## Calculated formation energy, density and mean nearest-neighbour distance for a set of crystals that contain boron

Using MACE-MPA-0 within MACE, we calculated the formation energy, density and mean nearest-neighbour distance of 19 crystals that contain boron. The results are collected in the table. Values of the mean atomic mass follow from the formula of each crystal and are not calculation results. These results do not show that every crystal considered can be synthesised. Several of the structures are hypothetical.

```
crystal              formation energy (eV/atom)  mean atomic mass (u)  density (g/cm³)  mean nearest-neighbour distance (Å)
Ni2BC (Pmma)                               0.25                 35.05              7.5                               1.8379
Ga2B3P3N2 (Cm)                            −0.18                 29.28              3.9                               1.7826
Ga3BP3N (Cm)                              −0.18                 40.86              4.2                               2.0091
Fe3Ni2IrB6 (Amm2)                         −0.22                 45.17              9.0                               1.9667
MnFe2PtB4 (Pm)                            −0.23                 50.62              9.7                               1.9851
NbReB (Fmmm)                              −0.41                 96.64             12.9                               2.3918
Co2W2BP (Pmn2_1)                          −0.45                 87.89             13.2                               2.2332
TaMoB2 (R-3m)                             −0.47                 74.63             10.6                               2.2554
Mn2AlB2 (Cmmm)                            −0.51                 31.70              5.8                               2.0056
TaMnB4 (R3m)                              −0.51                 46.52              8.8                               1.9064
TiReB (Fmmm)                              −0.55                 81.63             11.4                               2.3492
GaB2N3 (P3m1)                             −0.64                 22.23              4.9                               1.5976
Hf2Pt3Rh3B2 (P4mm)                        −0.67                127.26             14.1                               2.2291
LaNiBP (P4/nmm)                           −0.74                 59.85              5.9                               2.2517
B6O (R-3m)                                −0.78                 11.55              2.6                               1.5716
Zn4B3SbO10 (Cm)                           −1.92                 31.98              4.4                               1.5860
BaSrCu4B4O12 (I422)                       −2.04                 32.47              3.9                               1.6078
LaB2BrO4 (P-1)                            −2.83                 38.05              4.4                               1.6799
LuScB2O6 (R-3)                            −3.25                 33.75              5.2                               1.5465
```

The mean nearest-neighbour distance generally follows the mean atomic mass, being larger in crystals whose mean atomic mass is higher. One departure from the trend concerns LaB2BrO4 and Mn2AlB2: the mean atomic mass of LaB2BrO4 is higher (38.05 u versus 31.70 u), yet its mean nearest-neighbour distance (1.6799 Å) is smaller than that of Mn2AlB2 (2.0056 Å). The largest mean nearest-neighbour distance in the table, 2.3918 Å, belongs to NbReB, and the smallest, 1.5465 Å, to LuScB2O6. Mn2AlB2 and Zn4B3SbO10 are almost identical in mean atomic mass, with 31.70 u and 31.98 u, but differ markedly in mean nearest-neighbour distance: 2.0056 Å against 1.5860 Å.